### Lattice parameter a and density of states near the Fermi level of crystals of space group P4/nmm that contain carbon

For 9 crystals of space group P4/nmm that contain carbon, we calculated the lattice parameter a and density of states near the Fermi level with r2SCAN in the unnamed code, and the results are collected in the table below.

```
crystal,a (Å),DOS within 0.2 eV of the Fermi level (states/eV per atom)
YNiBC,3.573,0.2
LuNiBC,3.477,0.2
LiNiBC,3.397,0.6
ZrCoBC,3.374,0.3
ZrHfC2,3.307,0.1
ZrTaC2,3.240,0.2
NbWC,3.211,0.5
HfTiC2,3.191,0.1
NbAlC,3.170,0.4
```

Of all entries, YNiBC has the largest lattice parameter a (3.573 Å) and NbAlC the smallest (3.170 Å). The lattice parameter a and the density of states near the Fermi level do not appear to be related in any systematic way here. For the 3 entries that contain nickel, the mean lattice parameter a is 3.482 Å, against 3.249 Å for the others.